The Young's modulus and maximum zone-centre phonon frequency without LO shift in this table belong to 9 crystals that contain titanium and result from calculations with PET-OMAD-S in UPET 0.3.1. You do not need a calculation for the mean atomic mass, since the formula already gives it.

```
crystal            mean atomic mass (u)  Young's modulus (GPa)  max. phonon at Γ, no LO shift (cm⁻¹)
TiPtSi2 (P2_1/m)                   74.8                 182.89                                   385
CsRbTiI3Br3 (C2)                   98.5                  13.13                                   260
ZrTi2VSi4 (Pmmm)                   43.8                 134.79                                   403
Zr2TiNbSi8 (Amm2)                  45.7                 228.06                                   450
ZrTiN2 (P4/mmm)                    41.8                 366.74                                   578
TiWSi2 (P-6m2)                     72.0                 191.28                                   431
Ti2PN (R-3m)                       35.2                 254.94                                   548
TiO2 (Pnma)                        26.6                  61.02                                   843
ZrTiV2Si4 (Pm)                     44.2                 243.46                                   478
```

You can see a tendency for the mean atomic mass to be lower where the maximum zone-centre phonon frequency without LO shift is higher. The tendency breaks for Zr2TiNbSi8 and ZrTi2VSi4. With 450 cm⁻¹ against 403 cm⁻¹, the maximum zone-centre phonon frequency without LO shift of Zr2TiNbSi8 is higher, yet its mean atomic mass (45.7 u) is higher than that of ZrTi2VSi4 (43.8 u). Of all entries, TiO2 shows the highest maximum zone-centre phonon frequency without LO shift (843 cm⁻¹) and CsRbTiI3Br3 the lowest (260 cm⁻¹).